### Table of change in volume per atom, distance to the site's neighbours and maximum gap near the Fermi level for point defects in crystals that contain cadmium

This table gives change in volume per atom, distance to the site's neighbours and maximum gap near the Fermi level for 16 point defects in crystals that contain cadmium. Calculations done in VASP at the PBEsol level.

```
crystal	crystal structure	defect	change in volume (%)	mean distance to neighbours (Å)	max. gap near the Fermi level (eV)
Li2ZnCdP2	R3m	Pd-doped, +2% biaxial strain in the (0001) plane, cell of 24 atoms	-0.5	2.48	0.398
CdTe	zinc blende	6.25% Si	-1.9	2.54	0.517
Cd6SeS5	Cm	Te-doped, cell of 24 atoms	2.8	2.75	0.813
MgCd2S3	Pmn2_1	8.33% Sb	2.6	2.73	0.583
ZnCdTe2	P3m1	12.5% As	-3.6	2.46	0.726
Sc2CdO4	R3m	Zn-doped, cell of 28 atoms	-2.7	2.02	3.045
MgIn4CdO8	F-43m	6.25% F	2.0	2.37	1.095
MgZn2Cd2Te5	Imm2	10% As	-2.5	2.51	0.943
CaCd2P2	P-3m1	K-doped, cell of 30 atoms	1.5	3.08	0.883
ZnCd2SeS2	Imm2	Br-doped, cell of 30 atoms	2.2	2.78	1.015
MgCd2HgTe4	Cm	12.5% Cu	-2.3	2.58	0.493
ZnCd3SeS3	Pm	Ag-doped, cell of 32 atoms	0.8	2.52	0.891
TiCdAsP	R3m	25% O	-6.5	2.33	0.450
CdSnO3	C2/m	16.7% Sb	1.5	2.05	0.585
CdHgS2	Cm	25% Bi	2.2	2.74	0.734
MgZnCdO3	Cm	25% La	5.4	2.28	0.815
```

Maximum gap near the Fermi level shows no clear dependence on change in volume per atom in these rows. The maximum gap near the Fermi level of Zn-doped Sc2CdO4 is the largest here, 3.045 eV. That of Pd-doped Li2ZnCdP2 is the smallest, 0.398 eV.